Listed below are 9 point defects in crystals that contain magnesium with their maximum atomic spin moment and maximum atomic orbital moment. All values were computed with PBEsol+SOC using VASP 6.6.1. The atomic positions and cell shapes come from an earlier relaxation with r2SCAN.

| crystal | crystal structure | defect | max. spin moment of an atom (μB) | max. orbital moment of an atom (μB) |
|---|---|---|---|---|
| MgSnAsP | I2_12_12_1 | Ge-doped, cell of 32 atoms | 0.23 | 0.00 |
| Mg14Ge5O24 | Pbam | Mg vacancy (site 6 of 6), cell of 85 atoms | 0.38 | 0.01 |
| MgTe | wurtzite | Mo-doped, cell of 48 atoms | 2.90 | 0.02 |
| Mg2AlAgTe4 | I-42m | Ti-doped, cell of 40 atoms | 0.88 | 0.02 |
| Mg2VO4 | spinel | 12.5% Cl | 1.60 | 0.03 |
| Mg2CdSe3 | Cc | 5.56% As | 0.27 | 0.04 |
| Mg3BN3 | P6_3/mmc | Ge-doped, cell of 42 atoms | 0.28 | 0.05 |
| Mg2AlAgS4 | I-42m | Cu-doped, cell of 40 atoms | 0.29 | 0.07 |
| La2MgCoO6 | R-3 | Rh-doped, cell of 40 atoms | 0.69 | 0.12 |

Rh-doped La2MgCoO6 has the largest maximum atomic orbital moment in the table, 0.12 μB. The smallest is that of Ge-doped MgSnAsP, 0.00 μB. No clear relation between maximum atomic orbital moment and maximum atomic spin moment appears in this table.